The entries of the following table give the effective electron mass and mean nearest-neighbour distance of 18 crystals of space group P1 that contain sulfur, as computed with r2SCAN in the unnamed plane-wave code.

| crystal | electron mass (mₑ) | mean nearest-neighbour distance (Å) |
|---|---|---|
| Zn2HgS3 | 0.20 | 2.356 |
| Zn4Cd8Te4SeS7 | 0.14 | 2.505 |
| Li8Se3SO16 | 0.83 | 1.692 |
| Ag2H6SeSO10 | 0.56 | 1.348 |
| Ge3SnSe2S6 | 0.48 | 2.264 |
| SiSn3Se7S | 0.33 | 2.402 |
| ScAlCu2SeS3 | 0.86 | 2.311 |
| Zn3Cd8HgSe10S2 | 0.10 | 2.529 |
| Mg4Se3S5 | 0.26 | 2.329 |
| AlGaIn2SeS5 | 0.12 | 2.447 |
| AlGaCu2SeS3 | 0.20 | 2.294 |
| AlGaIn2Se3S3 | 0.08 | 2.460 |
| Ga2CuAgTe2SeS | 0.10 | 2.429 |
| TaNbS5 | 0.64 | 2.388 |
| ZnCd8Hg3Se10S2 | 0.07 | 2.581 |
| ZnCd4HgSe5S | 0.09 | 2.546 |
| GaAg2BSeS3 | 0.20 | 2.154 |
| Si3SnSe7S | 1.27 | 2.270 |

On the whole, the mean nearest-neighbour distance runs against the effective electron mass, with crystals of larger effective electron mass mostly showing a smaller mean nearest-neighbour distance. The trend does not hold for every pair. For TaNbS5 the effective electron mass is 0.64 mₑ, larger than the 0.20 mₑ of GaAg2BSeS3, but the mean nearest-neighbour distance of TaNbS5 is 2.388 Å, which is larger than the 2.154 Å found for GaAg2BSeS3.